Listed below are 11 films with (110) faces with their surface energy, work function and density of states near the Fermi level. These are calculated values, obtained with r2SCAN in VASP 6.6.1.

```
crystal       crystal structure    film  surface energy (J/m²)  work function (eV)  DOS within 0.2 eV of the Fermi level (states/eV per atom)
Li2GaAu(110)              F-43m   8.7 Å                    0.9                 3.9                                                        0.3
InAs(110)             rock salt   4.0 Å                    0.5                 4.7                                                        0.3
NiSi(110)                P4/mmm   9.2 Å                    1.1                 4.8                                                        0.5
WAs(110)                 I4_1md   5.9 Å                    1.3                 4.5                                                        0.5
NiH(110)              rock salt   6.5 Å                    1.8                 4.4                                                        0.6
Sn(110)                     fcc   8.4 Å                    0.3                 4.1                                                        0.6
Ta2Ni3(110)              P4/nmm   4.4 Å                    2.3                 4.6                                                        0.7
TaW(110)                   Cmme   7.9 Å                    3.4                 4.0                                                        0.9
ScAg(110)             CsCl type  14.4 Å                    1.3                 3.7                                                        0.9
LiSc2Pt(110)            Heusler   6.9 Å                    1.4                 3.5                                                        1.2
Ta(110)                     bcc   9.3 Å                    2.5                 4.9                                                        1.2
```

In the table, TaW(110) has the highest surface energy and Sn(110) the lowest surface energy, with values of 3.4 J/m² and 0.3 J/m² respectively. There is a general tendency for the density of states near the Fermi level to be higher where the surface energy is higher. This does not hold for NiH(110) and ScAg(110). The surface energy of NiH(110) is higher, at 1.8 J/m² against 1.3 J/m², but its density of states near the Fermi level is lower, at 0.6 states/eV per atom against 0.9 states/eV per atom. The 3 crystals that contain tantalum have a mean surface energy of 2.7 J/m², the others one of 1.1 J/m².